### Crystals of space group P6_3/mmc: net spin moments per atom

For 15 crystals of space group P6_3/mmc I give here the net spin moments per atom. The values come from my own calculations with PBE, run in GPAW. Before these calculations I relaxed the crystal structures with a different method, PBEsol. The mean atomic mass in the table is not a result of the calculations. It follows directly from the formula.

| crystal | net moment per atom (μB) | mean atomic mass (u) |
|---|---|---|
| HfMn2 | 0.241 | 96 |
| CeNiAs | 0.255 | 91 |
| LiTlCo2 | 0.673 | 82 |
| LiTlFe2 | 1.181 | 81 |
| ZrMn2 | 0.323 | 67 |
| FeNiGe | 0.706 | 62 |
| MnCoGe | 0.924 | 62 |
| TiAs | 0.123 | 61 |
| MnFeGe | 1.486 | 61 |
| Fe3Ge | 1.547 | 60 |
| GaFe3 | 1.536 | 59 |
| Co | 1.587 | 59 |
| CuMoN2 | 0.141 | 47 |
| Fe3GeC2 | 0.308 | 44 |
| Ti3CrC2 | 0.327 | 37 |

Between net spin moment per atom and mean atomic mass there is no evident link in these data.